The table below lists the density and elastic constant C12 of 11 crystals of two elements, all calculated with rev-vdW-DF2 in CP2K.

\begin{tabular}{lrr}
\hline
crystal & density (g/cm³) & C12 (GPa) \\
\hline
CsSr4 (R-3m) & 2.666 & 6 \\
SrO (rock salt) & 4.908 & 45 \\
NbP (I4\_1md) & 6.437 & 150 \\
SiGe (zinc blende) & 3.801 & 45 \\
MgAl (R-3m) & 2.128 & 29 \\
BaTe (rock salt) & 5.050 & 8 \\
CeO2 (fluorite) & 7.011 & 96 \\
Sn3N4 (I-43d) & 6.336 & 80 \\
InSe (R3m) & 5.290 & 19 \\
IrO2 (rutile) & 11.604 & 266 \\
LaIn3 (Cu3Au type) & 7.338 & 35 \\
\hline
\end{tabular}

Broadly speaking, crystals whose elastic constant C12 is higher mostly have a higher density too. One exception is SiGe against InSe: SiGe has the higher elastic constant C12 (45 GPa against 19 GPa), yet its density is lower, at 3.801 g/cm³ compared with 5.290 g/cm³.